# Crystals that contain aluminium and their band gap and effective hole mass

Here we collect the band gap and effective hole mass of 14 crystals that contain aluminium. The values come from calculations with r2SCAN+rVV10, run in VASP 6.6.1. The geometries come from an earlier relaxation with PBE. The mean atomic mass is set by the formula of each crystal. The calculations do not affect it.

| crystal | structure | band gap (eV) | hole mass (mₑ) | mean atomic mass (u) |
|---|---|---|---|---|
| Al6Sb3As2P | Cm | 0.77 | 0.23 | 59.00 |
| Al6Sb3AsP2 | Cm | 0.76 | 0.23 | 55.34 |
| Al3GaB2As6 | Cm | 0.58 | 0.24 | 51.82 |
| AlGa4P5 | R3m | 1.85 | 0.24 | 46.07 |
| Al3GaB2As5P | Cm | 0.45 | 0.26 | 48.16 |
| Al3GaB2As4P2 | Cm | 0.54 | 0.28 | 44.49 |
| Al5As3P2 | R3m | 1.69 | 0.31 | 42.16 |
| Al12SbAsP10 | Amm2 | 1.16 | 0.40 | 34.59 |
| YAl4N5 | I4/m | 3.00 | 0.46 | 26.69 |
| AlGaInN3 | Pmm2 | 1.38 | 0.53 | 42.26 |
| AlGaInN3 | Cm | 1.53 | 0.54 | 42.26 |
| LuYAl2O6 | P4/mmm | 3.46 | 0.76 | 41.38 |
| AlInCu2O4 | P2/m | 1.22 | 1.22 | 41.61 |
| YAlGa2N4 | Pm | 1.96 | 2.77 | 38.92 |

The mean atomic mass tends to fall as the effective hole mass rises. When the effective hole mass is larger, the mean atomic mass is mostly lower. AlInCu2O4 and YAl4N5 break the pattern. The effective hole mass is 1.22 mₑ for AlInCu2O4 and 0.46 mₑ for YAl4N5. The mean atomic mass is 41.61 u for AlInCu2O4 and 26.69 u for YAl4N5, so that of AlInCu2O4 is higher. AlGaInN3 (Cm) and Al12SbAsP10 are another exception. AlGaInN3 (Cm) has the larger effective hole mass, with 0.54 mₑ against 0.40 mₑ. Yet its mean atomic mass is higher than that of Al12SbAsP10, with 42.26 u against 34.59 u. The 3 crystals that contain yttrium have a mean effective hole mass of 1.33 mₑ. The others have a mean of 0.41 mₑ.